### On the density, bulk modulus, transverse speed of sound and longitudinal speed of sound of crystals that contain aluminium

In this table you will find 7 crystals that contain aluminium. I computed their density, bulk modulus, transverse speed of sound and longitudinal speed of sound with r2SCAN, running the unnamed code.

```
crystal,structure,density (g/cm³),bulk modulus (GPa),transverse speed of sound (km/s),longitudinal speed of sound (km/s)
AlCuRu2,Pmm2,9.166,224.71,2.87,5.957
Al2FeRh,Heusler,7.124,204.32,4.25,7.263
AlAg,NiAs type,6.793,102.17,2.21,4.644
AlCuAg,half-Heusler,6.526,96.34,1.18,4.076
Zr4Al2CN,P-3m1,5.468,138.57,4.24,7.024
AlGa2Sb3,C222_1,5.065,54.21,2.59,4.430
Sc2AlN3,Immm,4.220,224.78,6.22,10.238
```

- At one end of the range in longitudinal speed of sound stands Sc2AlN3 with 10.238 km/s, at the other AlCuAg with 4.076 km/s.
- Broadly, I see transverse speed of sound and longitudinal speed of sound rising and falling together here, in the sense that a higher transverse speed of sound tends to come with a higher longitudinal speed of sound.
- Not every pair fits. For AlGa2Sb3 and AlAg the transverse speed of sound is 2.59 km/s and 2.21 km/s, the longitudinal speed of sound 4.430 km/s and 4.644 km/s, so AlGa2Sb3 has the lower longitudinal speed of sound in spite of its higher transverse speed of sound.